The table lists formation energy and lattice parameter c for 6 crystals of space group I4/mmm that contain boron. All values were calculated at the PBE+U level with VASP 6.6.1.

| crystal | formation energy (eV/atom) | c (Å) |
|---|---|---|
| EuYNi2B8 | -0.48 | 8.583 |
| Gd6Al23B | -0.25 | 13.143 |
| SmGdIr2B8 | -0.61 | 8.582 |
| EuTbNi2B8 | -0.48 | 8.586 |
| GdDyNi2B8 | -0.57 | 8.534 |
| GdTbNi2B8 | -0.57 | 8.543 |

Of all entries, Gd6Al23B has the largest lattice parameter c, 13.143 Å. GdDyNi2B8 has the smallest one, 8.534 Å. Crystals with a larger lattice parameter c mostly have a higher formation energy as well. The tendency does not hold for SmGdIr2B8 compared with GdDyNi2B8. SmGdIr2B8 has the larger lattice parameter c, 8.582 Å against 8.534 Å. Its formation energy of -0.61 eV/atom is still lower than the -0.57 eV/atom of GdDyNi2B8.